For 6 crystals that contain nitrogen, effective electron mass and volume per atom were calculated with GPAW at the PBE+D3 level, and the results are collected below. The column of mean atomic masses follows from each formula and needs no calculation.

<table>
<tr><th>crystal</th><th>structure</th><th>electron mass (mₑ)</th><th>mean atomic mass (u)</th><th>volume per atom (Å³)</th></tr>
<tr><td>InAlN2</td><td>P3m1</td><td>0.1</td><td>42</td><td>13.03</td></tr>
<tr><td>AlBN2</td><td>P-6m2</td><td>0.8</td><td>16</td><td>12.51</td></tr>
<tr><td>GaAlN2</td><td>P3m1</td><td>0.2</td><td>31</td><td>11.29</td></tr>
<tr><td>ZnSiN2</td><td>R3m</td><td>0.2</td><td>30</td><td>10.62</td></tr>
<tr><td>ZnSiN2</td><td>P3m1</td><td>0.2</td><td>30</td><td>10.61</td></tr>
<tr><td>BN</td><td>zinc blende</td><td>0.4</td><td>12</td><td>5.90</td></tr>
</table>

For effective electron mass, the range runs from 0.1 mₑ for InAlN2 up to 0.8 mₑ for AlBN2. As a rule, a larger effective electron mass goes along with a lower mean atomic mass in this table. For AlBN2 and BN, things go the other way: AlBN2 leads in effective electron mass with 0.8 mₑ against 0.4 mₑ, but its mean atomic mass is higher, at 16 u compared with 12 u.